# Crystals of space group C222 that contain silicon: transverse speed of sound, density and minimum optical phonon frequency

This screening covers 12 crystals of space group C222 that contain silicon. For each crystal, the transverse speed of sound, density and minimum optical phonon frequency were computed at the PET-MAD-S 1.6 level using UPET.

\begin{tabular}{lrrr}
\hline
crystal & transverse speed of sound (km/s) & density (g/cm³) & min. optical phonon at Γ (cm⁻¹) \\
\hline
Ti2NbVSi8 & 5.219 & 4.705 & 198.90 \\
W2MoSi6 & 4.108 & 8.789 & 150.29 \\
TiTa2Si6 & 4.202 & 7.567 & 128.25 \\
Ta2MoSi6 & 4.167 & 8.329 & 131.29 \\
HfTa2Si6 & 3.761 & 8.844 & 111.50 \\
WMo2Si6 & 4.288 & 7.571 & 167.60 \\
SiGeSn2 & 1.575 & 6.212 & 41.23 \\
HfTi2VSi8 & 4.582 & 5.418 & 149.23 \\
Ti2VWSi8 & 4.819 & 5.777 & 158.72 \\
TiV2Si6 & 5.637 & 4.577 & 168.10 \\
TiNb2Si6 & 5.134 & 5.196 & 171.06 \\
Ti2TaVSi8 & 4.752 & 5.623 & 167.54 \\
\hline
\end{tabular}

Crystals with a higher transverse speed of sound tend to have a higher minimum optical phonon frequency. The trend is not strict. An example against the trend is TiTa2Si6. Its transverse speed of sound of 4.202 km/s exceeds the 4.108 km/s of W2MoSi6. Its minimum optical phonon frequency of 128.25 cm⁻¹ is nonetheless lower than that of W2MoSi6, which is 150.29 cm⁻¹. Of all crystals listed, TiV2Si6 has the highest transverse speed of sound (5.637 km/s). SiGeSn2 has the lowest transverse speed of sound (1.575 km/s). The transverse speed of sound drops steadily along TiV2Si6 5.637 km/s, TiNb2Si6 5.134 km/s, TiTa2Si6 4.202 km/s. Only one element changes, moving down a single group.